# The density of states near the Fermi level and surface energy of films with (11-20) faces that contain boron from calculation

Listed below are the density of states near the Fermi level and surface energy of 12 films with (11-20) faces that contain boron. All values were calculated with PBEsol in Quantum ESPRESSO.

<table>
<tr><th>crystal</th><th>crystal structure</th><th>film</th><th>DOS within 0.2 eV of the Fermi level (states/eV per atom)</th><th>surface energy (J/m²)</th></tr>
<tr><td>GaBSbN(11-20)</td><td>P3m1</td><td>8.6 Å</td><td>0.09</td><td>0.213</td></tr>
<tr><td>InBAsN(11-20)</td><td>R3m</td><td>5.2 Å</td><td>0.13</td><td>0.951</td></tr>
<tr><td>InBSb2(11-20)</td><td>P3m1</td><td>6.1 Å</td><td>0.19</td><td>0.107</td></tr>
<tr><td>InBSbN(11-20)</td><td>P3m1</td><td>5.4 Å</td><td>0.22</td><td>0.480</td></tr>
<tr><td>MgBC(11-20)</td><td>P-6m2</td><td>8.5 Å</td><td>0.25</td><td>1.748</td></tr>
<tr><td>AlB4As5(11-20)</td><td>R3m</td><td>5.3 Å</td><td>0.28</td><td>1.198</td></tr>
<tr><td>ScB2(11-20)</td><td>P6/mmm</td><td>10.9 Å</td><td>0.38</td><td>3.262</td></tr>
<tr><td>WMoB4(11-20)</td><td>R3m</td><td>9.0 Å</td><td>0.41</td><td>3.354</td></tr>
<tr><td>TiB2(11-20)</td><td>P6/mmm</td><td>6.0 Å</td><td>0.45</td><td>4.387</td></tr>
<tr><td>ZrBeB(11-20)</td><td>P-6m2</td><td>8.5 Å</td><td>0.49</td><td>3.136</td></tr>
<tr><td>CrB2(11-20)</td><td>P6/mmm</td><td>7.4 Å</td><td>0.60</td><td>2.806</td></tr>
<tr><td>YB2(11-20)</td><td>P6/mmm</td><td>6.5 Å</td><td>0.61</td><td>2.323</td></tr>
</table>

As a tendency, a higher surface energy is found together with a higher density of states near the Fermi level. Compared with WMoB4(11-20), YB2(11-20) has the higher density of states near the Fermi level (0.61 states/eV per atom against 0.41 states/eV per atom), yet its surface energy is lower, at 2.323 J/m² against 3.354 J/m².